Listed here are 9 crystals that contain chromium with their shear modulus, longitudinal speed of sound, Poisson's ratio and Debye temperature. These are calculated values, obtained with PET-OMat-S in UPET 0.3.1, not measurements.

| crystal | structure | shear modulus (GPa) | longitudinal speed of sound (km/s) | Poisson's ratio | elastic Debye temperature (K) |
|---|---|---|---|---|---|
| CrCuAsI | R3m | 17.6 | 3.6 | 0.345 | 206.0 |
| TiCrSb | P-62m | 30.4 | 4.5 | 0.359 | 269.2 |
| Zr2Hf3CrN6 | P2/m | 129.5 | 6.4 | 0.277 | 520.6 |
| MgCr4CoO8 | F-43m | 80.5 | 7.8 | 0.293 | 629.8 |
| ZrCrN2 | P4/mmm | 125.8 | 7.5 | 0.242 | 654.0 |
| Nb2CrWN4 | Amm2 | 178.9 | 7.5 | 0.259 | 655.1 |
| VCrW2N4 | P2/m | 226.2 | 7.4 | 0.223 | 688.4 |
| MnCr2CoB2 | Cm | 147.0 | 7.8 | 0.256 | 710.5 |
| VCr4N5 | R-3m | 122.8 | 8.0 | 0.273 | 713.9 |

As a rule, crystals with a higher shear modulus have a lower Poisson's ratio, though the tendency is not strict. Nb2CrWN4 and ZrCrN2 show an exception. The shear modulus is higher for Nb2CrWN4 (178.9 GPa, against 125.8 GPa for ZrCrN2), yet the Poisson's ratio of Nb2CrWN4 is higher: 0.259 against 0.242. Averaged over the 5 crystals that contain nitrogen, the shear modulus is 156.6 GPa, compared with 68.9 GPa for the rest.